Calculations with PET-OMat-S in UPET gave the elastic constant C13 and shear modulus of 10 crystals that contain ruthenium. The table shows the results. The mean atomic mass comes from the chemical formula, not from the calculations.

| crystal | structure | C13 (GPa) | mean atomic mass (u) | shear modulus (GPa) |
|---|---|---|---|---|
| Ru8W | I4/mmm | 227.21 | 110.27 | 150.1 |
| NiRhRu2 | P3m1 | 159.30 | 90.94 | 117.9 |
| K2RuMoO6 | P4/mmm | 69.15 | 37.12 | 100.2 |
| Al3Ni2Ru | P4/mmm | 116.89 | 49.90 | 90.1 |
| Al6Co3PtRu2 | P4/mmm | 132.88 | 61.33 | 88.1 |
| TaNbRu2 | P4/mmm | 177.37 | 119.00 | 75.0 |
| La2AlRuO6 | R-3 | 131.38 | 50.19 | 63.3 |
| TiPtRuW | P4mm | 180.86 | 131.96 | 59.6 |
| RuBiO3 | R3c | 102.92 | 71.61 | 54.1 |
| Ni3RuSn4 | R3 | 100.44 | 94.00 | 32.2 |

The lowest elastic constant C13 belongs to K2RuMoO6 (69.15 GPa). The highest belongs to Ru8W (227.21 GPa). Crystals with a higher mean atomic mass mostly have a higher elastic constant C13 as well. An exception is Ni3RuSn4. Its mean atomic mass of 94.00 u is higher than the 61.33 u of Al6Co3PtRu2. Its elastic constant C13 of 100.44 GPa is lower than the 132.88 GPa of Al6Co3PtRu2. A mean elastic constant C13 of 101.15 GPa holds for the 3 crystals that contain oxygen. The other crystals have a mean elastic constant C13 of 156.42 GPa.